### Ionisation energy, electron affinity and band gap computed for films that contain selenium

I calculated the ionisation energy, electron affinity and band gap of 11 films that contain selenium with TPSS, using VASP, and the values are collected in the table below. The crystal structures I started from were relaxed with r2SCAN.

| crystal | crystal structure | film | ionisation energy (eV) | electron affinity (eV) | band gap (eV) |
|---|---|---|---|---|---|
| Mg2SeS(100) | Pmmn | 7.5 Å | 5.210 | 3.35 | 1.86 |
| GaAgSe2(110) | I-42d | 8.4 Å | 5.716 | 4.13 | 1.59 |
| CuBiSeO(100) | P4/nmm | 3.9 Å | 3.768 | 3.30 | 0.47 |
| ZnSe(110) | zinc blende | 12.0 Å | 5.699 | 3.77 | 1.93 |
| Pb2SeS(100) | P4/nmm | 8.6 Å | 4.486 | 3.24 | 1.24 |
| Pb5Se2S3(010) | Immm | 9.2 Å | 4.468 | 3.47 | 1.00 |
| MgZn2Se3(010) | Imm2 | 12.2 Å | 6.087 | 3.87 | 2.22 |
| Zn3SeS2(11-20) | P3m1 | 3.9 Å | 6.015 | 3.05 | 2.97 |
| LaSeF(11-20) | P6_3/mmc | 8.4 Å | 4.987 | 2.83 | 2.15 |
| Cd3SeS2(010) | Imm2 | 12.6 Å | 5.788 | 4.34 | 1.45 |
| Cd2TeSe(11-20) | P3m1 | 6.7 Å | 5.628 | 3.75 | 1.88 |

The spread in band gap is set by Zn3SeS2(11-20), at 2.97 eV, and CuBiSeO(100), at 0.47 eV. Where the ionisation energy is higher, the band gap is mostly larger as well.

One case that goes against this is Cd3SeS2(010) and LaSeF(11-20): Cd3SeS2(010) has the higher ionisation energy of the two (5.788 eV against 4.987 eV), yet its band gap of 1.45 eV is smaller than the 2.15 eV of LaSeF(11-20). I averaged the band gap separately: 2.37 eV for the 3 crystals that contain zinc, and 1.46 eV for the rest.